None of the numbers below were measured. The mean nearest-neighbour distance and density of these 8 crystals that contain germanium were calculated with optB88-vdW in CP2K 2026.2. One property here is not a result of the calculations at all: the mean atomic mass follows from the formula alone.

| crystal | structure | mean atomic mass (u) | mean nearest-neighbour distance (Å) | density (g/cm³) |
|---|---|---|---|---|
| GeSnPbC | Pmm2 | 103 | 2.41 | 6.78 |
| Ba3GeS4 | Pm-3m | 77 | 3.15 | 4.08 |
| Ge2SnSb2S6 | R3m | 64 | 2.66 | 4.31 |
| GeSb2S4 | I-4m2 | 63 | 2.75 | 4.32 |
| Ti3AlGe2 | P6_3/mmc | 53 | 2.59 | 4.79 |
| Si3GeSn2C4 | R3m | 44 | 2.03 | 4.83 |
| TiSiGeN4 | Cm | 29 | 1.86 | 4.81 |
| Mg2GeO4 | spinel | 26 | 1.89 | 4.21 |

Ba3GeS4 has the largest mean nearest-neighbour distance in the table, at 3.15 Å, and TiSiGeN4 the smallest, at 1.86 Å. Here mean atomic mass and mean nearest-neighbour distance go hand in hand. Where the mean atomic mass is higher, the mean nearest-neighbour distance is usually larger too. Compare GeSnPbC with GeSb2S4. GeSnPbC has a higher mean atomic mass, 103 u against 63 u, and still its mean nearest-neighbour distance, at 2.41 Å, is smaller than that of GeSb2S4, at 2.75 Å.